The table below covers 20 films that contain gallium. For each one it gives the mean nearest-neighbour distance and surface energy as I computed them with PET-MAD-S 1.6+D3(BJ) in UPET.

| crystal | crystal structure | film | mean nearest-neighbour distance (Å) | surface energy (J/m²) |
|---|---|---|---|---|
| GaCuSe2(110) | I-42d | 4.0 Å | 2.3341 | 0.509 |
| GaInSb2(11-20) | R3m | 8.9 Å | 2.6822 | 0.590 |
| GaInSbAs(11-20) | R3m | 8.8 Å | 2.5290 | 0.678 |
| Al2Ga3InSb6(010) | Cm | 13.1 Å | 2.6557 | 0.725 |
| AlGa2Sb2As(010) | Imm2 | 8.6 Å | 2.5384 | 0.737 |
| Al3Ga2As5(100) | I-4m2 | 4.1 Å | 2.3959 | 0.762 |
| AlGa2SbP2(11-20) | P3m1 | 8.1 Å | 2.3887 | 0.763 |
| Ga3As2P(10-10) | P6_3mc | 6.8 Å | 2.3566 | 0.770 |
| GaIn5P6(10-10) | P31m | 12.5 Å | 2.4587 | 0.805 |
| GaAs(110) | zinc blende | 16.0 Å | 2.4325 | 0.826 |
| GaAlAs2(010) | Cm | 8.0 Å | 2.4181 | 0.834 |
| GaInP2(11-20) | P3m1 | 6.0 Å | 2.3779 | 0.850 |
| AlGa4P5(11-20) | R3m | 3.8 Å | 2.2889 | 0.879 |
| GaB2As3(100) | Imm2 | 3.6 Å | 2.0599 | 0.930 |
| Ga3AsP2(010) | Imm2 | 17.5 Å | 2.3544 | 1.030 |
| AlGa3P2N2(010) | Cm | 7.0 Å | 1.9877 | 1.100 |
| Al2GaP3(11-20) | P3m1 | 5.8 Å | 2.3243 | 1.173 |
| GaIn3N4(11-20) | R3m | 6.9 Å | 2.0149 | 1.613 |
| Sc5GaN6(100) | C2/m | 20.3 Å | 2.1830 | 1.683 |
| GaN(10-10) | wurtzite | 5.6 Å | 1.8410 | 1.916 |

Of all the entries, GaN(10-10) comes out with the highest surface energy (1.916 J/m²), while the lowest surface energy belongs to GaCuSe2(110) (0.509 J/m²). As a rough trend, the entries with a larger mean nearest-neighbour distance have a lower surface energy. One case that doesn't fit is GaIn5P6(10-10) compared with GaCuSe2(110). The mean nearest-neighbour distance of GaIn5P6(10-10) is 2.4587 Å and that of GaCuSe2(110) is 2.3341 Å, but the surface energy of GaIn5P6(10-10) (0.805 J/m²) is higher than the 0.509 J/m² of GaCuSe2(110). The 4 crystals that contain nitrogen have a mean surface energy of 1.578 J/m², the others one of 0.804 J/m².